## The electron affinity, ionisation energy and minimum direct gap of films that contain oxygen

None of the numbers below were measured. The electron affinity, ionisation energy and minimum direct gap of these 12 films that contain oxygen were calculated with HISS+SOC in the unnamed plane-wave code. The structures themselves were not relaxed in these calculations. That step had been done earlier with HSE06.

| crystal | crystal structure | film | electron affinity (eV) | ionisation energy (eV) | minimum direct gap (eV) |
|---|---|---|---|---|---|
| Ba3Lu2O6(101) | I4/mmm | 8.4 Å | 1.048 | 5.4 | 4.5 |
| CaSnO3(10-11) | R-3 | 4.5 Å | 1.411 | 6.1 | 4.7 |
| Ba4P2O(110) | Cmce | 6.5 Å | 1.440 | 2.8 | 1.4 |
| HfO2(010) | Pnma | 4.9 Å | 2.223 | 9.3 | 7.2 |
| Bi2SeO6(110) | Ccce | 5.3 Å | 3.099 | 7.7 | 4.6 |
| InBiO3(11-20) | R3c | 8.8 Å | 3.283 | 7.3 | 4.0 |
| Ca2PtO4(100) | Pbam | 5.7 Å | 3.501 | 5.5 | 2.1 |
| ScZrTaO6(100) | P4_2nm | 7.2 Å | 3.571 | 9.4 | 6.0 |
| TaGaO4(010) | P2/c | 16.7 Å | 3.615 | 9.5 | 5.8 |
| NbGaO4(001) | P2/c | 4.9 Å | 3.734 | 8.8 | 5.1 |
| BiVO4(100) | I4_1/amd | 7.3 Å | 4.049 | 8.7 | 4.7 |
| CdSnO3(11-20) | R3c | 5.5 Å | 4.405 | 7.6 | 3.2 |

- Of all the crystals here, HfO2(010) has the largest minimum direct gap (7.2 eV) and Ba4P2O(110) the smallest (1.4 eV).
- There is a clear tendency here for a larger minimum direct gap to come with a higher ionisation energy.
- Ba3Lu2O6(101) and CdSnO3(11-20) go against this trend. Ba3Lu2O6(101) has the larger minimum direct gap (4.5 eV against 3.2 eV), yet its ionisation energy is lower, at 5.4 eV against 7.6 eV.